Using HSE06@PBE as implemented in GPAW, we computed the electron affinity and minimum direct gap of 13 films that contain caesium, and the table shows them side by side. The structures themselves come from an earlier relaxation with PBE.

\begin{tabular}{lrrrr}
\hline
crystal & crystal structure & film & electron affinity (eV) & minimum direct gap (eV) \\
\hline
CsKTe3(110) & Cmc2\_1 & 20.8 Å & 3.672 & 1.08 \\
Cs2SnI6(111) & Fm-3m & 13.9 Å & 5.157 & 1.20 \\
CsAu(110) & CsCl type & 12.4 Å & 2.182 & 1.72 \\
CsKO(11-20) & – & 8 Å, K at the surface & 1.288 & 1.73 \\
CsRbAu2Se2(010) & – & 11 Å, Rb at the surface & 2.241 & 2.43 \\
CsPbBr3(100) & I4/mcm & 4.2 Å & 3.732 & 2.76 \\
CsGaS2(001) & C2/c & 13.8 Å & 2.322 & 3.68 \\
CsI(110) & rock salt & 13.9 Å & 1.495 & 4.29 \\
CsKSnCl6(110) & F-43m & 3.7 Å & 3.806 & 4.34 \\
Cs2KI3(001) & – & 11 Å, Cs at the surface & 0.981 & 4.68 \\
Cs2BrCl(10-10) & R-3m & 7.4 Å & 1.221 & 4.70 \\
Cs4RbF5(010) & C2/m & 6.4 Å & 0.866 & 5.77 \\
CsRbF2(11-20) & R-3m & 6.3 Å & 0.894 & 5.81 \\
\hline
\end{tabular}

As a rule, though not without exceptions, the electron affinity is smaller where the minimum direct gap is larger. One pair that goes against it is CsKSnCl6(110) and CsAu(110). Although CsKSnCl6(110) has the larger minimum direct gap, 4.34 eV compared with 1.72 eV, its electron affinity of 3.806 eV is larger than the 2.182 eV of CsAu(110).

Among the 3 crystals that contain rubidium, the mean minimum direct gap is 4.67 eV, compared with 3.02 eV among the others. Across the table, minimum direct gaps run from 1.08 eV for CsKTe3(110) to 5.81 eV for CsRbF2(11-20).